**Calculated bulk modulus and shear modulus of crystals of four elements**

The table below gives the bulk modulus and shear modulus of 14 crystals of four elements, as calculated with PET-OMat-S in UPET 0.3.1.

| crystal | bulk modulus (GPa) | shear modulus (GPa) |
|---|---|---|
| ZnSn5Se5S (Pm) | 18.5 | 9 |
| Na2Al2SiAs (P4mm) | 33.5 | 17 |
| CsRbLu2Se4 (C2/m) | 36.2 | 22 |
| Al2Ga3Bi2Sb3 (R3m) | 40.1 | 25 |
| Al3Ga3BiAs5 (P3m1) | 56.0 | 32 |
| GaInAsP (Pmn2_1) | 59.5 | 33 |
| TiAl2GaAs4 (P-4m2) | 62.4 | 22 |
| Ag4TeSe2S3 (C2/m) | 66.1 | 19 |
| InNiCuSn (Pmm2) | 78.9 | 22 |
| Sc2Nb2AgAu (P1) | 102.1 | 33 |
| Ni2PtSi2Ge (Pmm2) | 155.1 | 47 |
| Al4GaInN6 (Cm) | 173.3 | 103 |
| Ti2TaRu4W (P4/mmm) | 232.5 | 42 |
| Ti2NbCN2 (P3m1) | 264.8 | 149 |

The bulk modulus and the shear modulus broadly rise together: the crystals with a higher bulk modulus mostly have a higher shear modulus. Against this tendency, Ag4TeSe2S3 has a higher bulk modulus than Al2Ga3Bi2Sb3 (66.1 GPa against 40.1 GPa) and still a lower shear modulus (19 GPa against 25 GPa). A mean bulk modulus of 186.6 GPa is found for the 3 crystals that contain titanium, compared with 74.5 GPa for the rest. The bulk modulus ranges from 18.5 GPa for ZnSn5Se5S to 264.8 GPa for Ti2NbCN2.